# Computed values: static permittivity, Poisson's ratio and electronic permittivity of crystals that contain zirconium

Below are 8 crystals that contain zirconium. For each, the static permittivity, Poisson's ratio and electronic permittivity were calculated. The calculations used PBEsol in the unnamed code.

```
crystal	structure	static relative permittivity	Poisson's ratio	electronic relative permittivity
BaZrO3	cubic perovskite	74.62	0.25	4.934
Ba2ZrPbO6	Fm-3m	50.54	0.27	5.216
ZrTiCo2As2	P-4m2	28.81	0.27	18.699
ZrO2	P4_2/mnm	36.50	0.30	5.145
MgZrTiO5	Cmc2_1	21.53	0.32	4.503
MgZr2O5	Cmcm	13.64	0.32	4.017
ZrO2	Pbca	22.57	0.33	4.842
Zr3N4	I-43d	18.76	0.43	7.381
```

The Poisson's ratio tends to fall as the static permittivity rises. It is mostly lower where the static permittivity is higher. ZrO2 (Pbca) and MgZr2O5 break the tendency. With 22.57, the static permittivity of ZrO2 (Pbca) is higher than the 13.64 of MgZr2O5. Its Poisson's ratio, 0.33, is higher than the 0.32 of MgZr2O5. The Poisson's ratio ranges from 0.25 for BaZrO3 to 0.43 for Zr3N4.